**A look at change in volume per atom and distance to the site's neighbours in phosphorus-doped crystals that contain nitrogen**

Here are 6 phosphorus-doped crystals that contain nitrogen, each with its change in volume per atom and distance to the site's neighbours. The numbers come from calculations with PET-OMAD-S, run in UPET.

| crystal | crystal structure | defect | change in volume (%) | mean distance to neighbours (Å) |
|---|---|---|---|---|
| Ta2W3CN4 | P-6m2 | P-doped, cell of 40 atoms | 2.07 | 2.33 |
| WN | WC type | P-doped, cell of 36 atoms | 2.59 | 2.33 |
| TaWN2 | P-6m2 | P-doped, cell of 36 atoms | 2.65 | 2.33 |
| Hf5C2N3 | R-3m | P-doped, cell of 30 atoms | 3.42 | 2.46 |
| Zr3TiN4 | P4/mmm | P-doped, cell of 32 atoms | 3.67 | 2.40 |
| TaMoN | P4/nmm | P-doped, cell of 24 atoms | 4.06 | 2.35 |

The 3 crystals that contain tungsten have a mean distance to the site's neighbours of 2.33 Å. The others average 2.40 Å. The change in volume per atom and the distance to the site's neighbours mostly move together. A larger change in volume per atom usually comes with a larger distance to the site's neighbours. P-doped TaMoN and P-doped Hf5C2N3 break the pattern. The change in volume per atom of P-doped TaMoN, 4.06 %, is larger than the 3.42 % of P-doped Hf5C2N3. Even so, its distance to the site's neighbours is smaller: 2.35 Å against 2.46 Å.